Computed formation energy, volume per atom and band gap for a set of crystals of space group I-42m

Using GPAW with LDA, I calculated the formation energy, volume per atom and band gap of 10 crystals of space group I-42m, and these are the values.

```json
[
  {"crystal": "LaLuAl2O6", "formation energy (eV/atom)": -3.633, "volume per atom (Å³)": 10.11, "band gap (eV)": 3.77},
  {"crystal": "CaTi2PbO6", "formation energy (eV/atom)": -3.050, "volume per atom (Å³)": 11.27, "band gap (eV)": 1.76},
  {"crystal": "ZnCu2GeS4", "formation energy (eV/atom)": -0.574, "volume per atom (Å³)": 17.67, "band gap (eV)": 0.45},
  {"crystal": "CdAu2SnS4", "formation energy (eV/atom)": -0.280, "volume per atom (Å³)": 22.97, "band gap (eV)": 0.00},
  {"crystal": "Ga4GeSb2Se", "formation energy (eV/atom)": -0.183, "volume per atom (Å³)": 25.40, "band gap (eV)": 0.00},
  {"crystal": "CdCu2SnS4", "formation energy (eV/atom)": -0.518, "volume per atom (Å³)": 20.06, "band gap (eV)": 0.00},
  {"crystal": "Hf4SiGe3S4", "formation energy (eV/atom)": -1.282, "volume per atom (Å³)": 16.36, "band gap (eV)": 0.00},
  {"crystal": "Cu2ZnSnSe4", "formation energy (eV/atom)": -0.363, "volume per atom (Å³)": 21.90, "band gap (eV)": 0.00},
  {"crystal": "ZnCu2GeSe4", "formation energy (eV/atom)": -0.338, "volume per atom (Å³)": 20.75, "band gap (eV)": 0.00},
  {"crystal": "ZnCu2GeTe4", "formation energy (eV/atom)": -0.146, "volume per atom (Å³)": 25.61, "band gap (eV)": 0.00}
]
```

Of all entries, ZnCu2GeTe4 shows the largest volume per atom, at 25.61 Å³, while the smallest volume per atom belongs to LaLuAl2O6, at 10.11 Å³. As a tendency, I see a higher formation energy in the crystals whose volume per atom is larger.

Cu2ZnSnSe4 and ZnCu2GeSe4 go against this. Cu2ZnSnSe4 has the larger volume per atom of the two (21.90 Å³ against 20.75 Å³), but its formation energy of −0.363 eV/atom is lower than the −0.338 eV/atom of ZnCu2GeSe4. Replacing one element by the next in its group, as in ZnCu2GeS4 17.67 Å³, ZnCu2GeSe4 20.75 Å³, ZnCu2GeTe4 25.61 Å³, raises the volume per atom at each step. With LDA, calculated band gaps usually come out smaller than measured values.